Calculated net spin moment per atom, work function, density of states near the Fermi level and surface energy of films with (001) faces

For 7 films with (001) faces I have computed the net spin moment per atom, work function, density of states near the Fermi level and surface energy with PBEsol, using Quantum ESPRESSO 7.5. The results are collected in the table below.

| crystal | crystal structure | film | net moment per atom (μB) | work function (eV) | DOS within 0.2 eV of the Fermi level (states/eV per atom) | surface energy (J/m²) |
|---|---|---|---|---|---|---|
| MnO(001) | rock salt | 4.3 Å | 2.392 | 3.087 | 0.3 | 0.595 |
| MnS2(001) | Pa-3 | 8.2 Å | 0.554 | 4.758 | 0.5 | 1.072 |
| Fe2CoPd(001) | Cmcm | 6.1 Å | 2.058 | 4.836 | 1.0 | 2.170 |
| MnFe2(001) | Fmmm | 11.9 Å | 1.757 | 5.065 | 1.2 | 2.931 |
| Co(001) | fcc | 8.8 Å | 1.744 | 4.806 | 1.1 | 2.963 |
| Co3B(001) | Pnma | 10.9 Å | 0.916 | 5.041 | 1.0 | 3.054 |
| FeB(001) | Pnma | 7.9 Å | 0.821 | 4.855 | 0.7 | 3.304 |

Looking down the table, I see that the crystals with a higher density of states near the Fermi level mostly show a larger work function too. Consider Co(001) and FeB(001). The density of states near the Fermi level is 1.1 states/eV per atom for Co(001) and 0.7 states/eV per atom for FeB(001), so Co(001) has the higher density of states near the Fermi level. Its work function, however, is smaller: 4.806 eV, as against 4.855 eV.

I have separated the 3 crystals that contain manganese from the rest. Their mean work function is 4.303 eV, against 4.885 eV for the others. Of the crystals in the table, MnFe2(001) has the largest work function, 5.065 eV, and MnO(001) the smallest, 3.087 eV.